**Table of effective hole mass and minimum direct gap for crystals that contain arsenic**

The table contains 9 crystals that contain arsenic. For each crystal it shows the effective hole mass and minimum direct gap, calculated with r2SCAN in VASP. All structures had first been relaxed with LDA. The properties were then calculated with another method.

```
crystal,hole mass (mₑ),minimum direct gap (eV)
AlGaIn2As2P2 (Pmm2),0.197,1.4
In3As2P (Imm2),0.103,0.6
AlGaSbAs (P3m1),0.185,0.8
AlGa4As3P2 (R3m),0.204,1.5
WAs2O7 (P2_1/c),1.918,3.1
AlGa5AsP5 (Cm),0.254,1.3
Ga5AsP4 (R3m),0.233,1.8
Ga2AsP (P3m1),0.235,1.1
In2AsP (P3m1),0.156,0.7
```

In general, the effective hole mass is larger where the minimum direct gap is larger, although there are exceptions. The tendency does not hold for AlGaIn2As2P2 and Ga2AsP. For AlGaIn2As2P2, the minimum direct gap is 1.4 eV and the effective hole mass is 0.197 mₑ. For Ga2AsP, they are 1.1 eV and 0.235 mₑ. So AlGaIn2As2P2 has the larger minimum direct gap but the smaller effective hole mass.

Averaged over the 6 crystals that contain gallium, the effective hole mass is 0.218 mₑ. Averaged over the rest, it is 0.726 mₑ. The largest effective hole mass in the table belongs to WAs2O7 (1.918 mₑ), and the smallest to In3As2P (0.103 mₑ).